Calculated transverse speed of sound, elastic constant C13, elastic constant C12 and band gap of crystals that contain chlorine

Below, 7 crystals that contain chlorine are listed together with their transverse speed of sound, elastic constant C13, elastic constant C12 and band gap. All values were obtained from calculations with PBEsol in VASP 6.6.1.

```
crystal,structure,transverse speed of sound (km/s),C13 (GPa),C12 (GPa),band gap (eV)
HfBN2Cl,I-4m2,2.23,101.6,151.16,2.9
Ba2CuClO2,R-3m,1.82,34.1,41.92,2.3
BaICl,P4/nmm,1.65,22.1,19.08,3.4
RbClO3,R3m,1.74,12.2,12.98,5.1
AuCl,I4_1/amd,0.63,14.7,11.06,1.4
LiAsCl6,R-3,1.74,12.6,8.58,1.2
Cs3CdCl5,I4/mcm,1.38,10.5,7.59,3.6
```

Values of elastic constant C13 extend from 10.5 GPa, calculated for Cs3CdCl5, up to 101.6 GPa, calculated for HfBN2Cl. A general tendency is observed for the elastic constant C13 and the elastic constant C12 to rise together. One departure is seen for AuCl, whose elastic constant C13 of 14.7 GPa is higher than the 12.2 GPa of RbClO3, while its elastic constant C12 of 11.06 GPa is lower than the 12.98 GPa of RbClO3.